### Crystals of space group I-4m2 that contain oxygen, volume per atom and density

For 12 crystals of space group I-4m2 that contain oxygen, we calculated the volume per atom and density with PET-MAD-S 1.6+D3(BJ), using UPET 0.3.1. The results are collected in the following table. The column with the mean atomic mass needs no calculation, since the formula alone determines it.

| crystal | mean atomic mass (u) | volume per atom (Å³) | density (g/cm³) |
|---|---|---|---|
| HfGeO4 | 52.5 | 12.2 | 7.2 |
| SiPbO4 | 49.9 | 12.0 | 6.9 |
| HfSiO4 | 45.1 | 11.2 | 6.7 |
| NbVBi2O8 | 57.5 | 14.8 | 6.4 |
| Zn2CdO3 | 48.5 | 13.0 | 6.2 |
| ZrHfSi2O8 | 37.8 | 10.8 | 5.8 |
| Ge2CO2 | 37.9 | 11.8 | 5.3 |
| LuYV2O8 | 41.1 | 12.9 | 5.3 |
| SiGeO4 | 27.5 | 9.4 | 4.9 |
| YNbO4 | 41.0 | 14.6 | 4.7 |
| ZrSiO4 | 30.6 | 11.3 | 4.5 |
| ZrTiO4 | 33.8 | 12.8 | 4.4 |

Looking at the density column, the values range from 4.4 g/cm³ for ZrTiO4 up to 7.2 g/cm³ for HfGeO4. Crystals with a higher density mostly have a higher mean atomic mass as well. An exception: SiPbO4 has a density of 6.9 g/cm³ and NbVBi2O8 one of 6.4 g/cm³, so the density of SiPbO4 is higher. Even so, the mean atomic mass of SiPbO4 (49.9 u) is lower than that of NbVBi2O8 (57.5 u). Why is NbVBi2O8 the less dense one when its atoms are heavier? Because the volume per atom of NbVBi2O8 is 14.8 Å³, compared with 12.0 Å³ for SiPbO4, and this difference outweighs the difference in mass. The tendency also breaks down for ZrHfSi2O8 and YNbO4. Although ZrHfSi2O8 has a higher density than YNbO4, 5.8 g/cm³ versus 4.7 g/cm³, its mean atomic mass of 37.8 u is lower than the 41.0 u of YNbO4. For YNbO4 the atoms are heavier than for ZrHfSi2O8, yet the density is lower. The volume per atom explains this: 14.6 Å³ for YNbO4 against 10.8 Å³ for ZrHfSi2O8. Density is mass over volume per atom, so the larger volume wins. Keep in mind that calculations like these don't show whether all of these crystals can actually be made. Some of them exist only on paper.